C/a ratio, volume per atom and shortest interatomic distance across crystals with the rutile structure

Here we have 7 crystals with the rutile structure, and for each one the table lists the c/a ratio, volume per atom and shortest interatomic distance, all calculated with r2SCAN in the unnamed plane-wave code.

```
crystal    c/a  volume per atom (Å³)  shortest distance (Å)
HgBr2    0.571                 32.77                  2.735
SnO2     0.672                 12.09                  2.059
IrO2     0.704                 10.61                  1.958
TiO2     0.643                 10.41                  1.948
RuO2     0.694                 10.39                  1.934
VO2      0.623                  9.72                  1.909
SiO2     0.638                  7.79                  1.760
```

If we look down the volume per atom column, HgBr2 has the largest volume per atom, 32.77 Å³, while SiO2 has the smallest volume per atom, 7.79 Å³. If we rank them by volume per atom, that is exactly their ranking by shortest interatomic distance as well.